For 11 point defects in crystals that contain zirconium, we calculated the defect formation energy and density of states near the Fermi level with PBEsol in VASP 6.6.1, and the results are collected below.

| crystal | crystal structure | defect | defect formation energy (eV) | DOS within 0.4 eV of the Fermi level (states/eV per atom) |
|---|---|---|---|---|
| ZrTa2C3 | P-3m1 | C vacancy (site 3 of 4), cell of 35 atoms | 0.916 | 0.3 |
| Zr3Ti4N7 | C2/m | Ti vacancy (site 2 of 2), cell of 41 atoms | 3.346 | 0.4 |
| ZrTiSi2 | Pmn2_1 | Zr interstitial, cell of 33 atoms | 4.471 | 0.4 |
| Zr2Al | P6_3/mmc | Zr vacancy (11-fold site), cell of 35 atoms | 2.652 | 1.0 |
| ZrTa2Nb3N6 | Cm | Zr-on-Ta antisite (site 1 of 2), cell of 36 atoms | −1.103 | 0.3 |
| ZrNb2 | cubic Laves | Zr-on-Nb antisite, cell of 24 atoms | 0.542 | 1.5 |
| Zr4Co7Ge6 | Im-3m | Zr-on-Co antisite (6-fold site), cell of 34 atoms | 1.216 | 0.6 |
| Zr6Al2Fe | P-62m | Al-on-Zr antisite (14-fold site), cell of 27 atoms | −0.317 | 1.0 |
| ZrN | rock salt | N vacancy, cell of 53 atoms | 3.824 | 0.3 |
| ZrZn | CsCl type | Zr vacancy, cell of 31 atoms | 2.366 | 0.6 |
| Zr3W2Si3 | P6_3/mcm | Zr-on-W antisite, cell of 32 atoms | −0.463 | 0.5 |

Knowing the defect formation energy of a crystal in this table tells one little about its density of states near the Fermi level. The defect formation energy ranges from −1.103 eV for the Zr-on-Ta antisite in ZrTa2Nb3N6 up to 4.471 eV for the Zr interstitial in ZrTiSi2. All defects are taken as neutral, with energies referred to the pure elements for any atoms added or removed.